Calculated values (PBE, VASP) of the volume per atom, density of states near the Fermi level and formation energy are listed for 9 crystals that contain tungsten. The column of mean atomic mass is derived from the formula alone.

| crystal | structure | volume per atom (Å³) | DOS within 0.2 eV of the Fermi level (states/eV per atom) | mean atomic mass (u) | formation energy (eV/atom) |
|---|---|---|---|---|---|
| W2MoN3 | Amm2 | 10.32 | 0.54 | 84.28 | -0.177 |
| NbW2C3 | Immm | 10.74 | 0.45 | 82.77 | -0.066 |
| Hf2CrWN2 | P4mm | 12.61 | 0.46 | 103.47 | -1.135 |
| Co3AgW2 | R-3m | 13.41 | 1.60 | 108.72 | 0.449 |
| HfW2Si6 | C2/m | 14.55 | 0.22 | 79.41 | -0.336 |
| TiW7 | P-4m2 | 16.37 | 0.68 | 166.84 | 0.053 |
| TaWMo | Cmmm | 16.64 | 0.47 | 153.58 | -0.077 |
| Ag3W | I4/mmm | 17.04 | 0.99 | 126.86 | 0.848 |
| WMoS6 | P4mm | 32.95 | 0.25 | 59.02 | -0.087 |

Density of states near the Fermi level: maximum 1.60 states/eV per atom (Co3AgW2), minimum 0.22 states/eV per atom (HfW2Si6). In most cases, the crystal with the higher density of states near the Fermi level also has the higher mean atomic mass. An exception: the density of states near the Fermi level of Co3AgW2 is higher than that of TiW7 (1.60 states/eV per atom against 0.68 states/eV per atom), but its mean atomic mass is lower (108.72 u against 166.84 u). PBE usually gives volumes slightly larger than measured, and so densities slightly too low.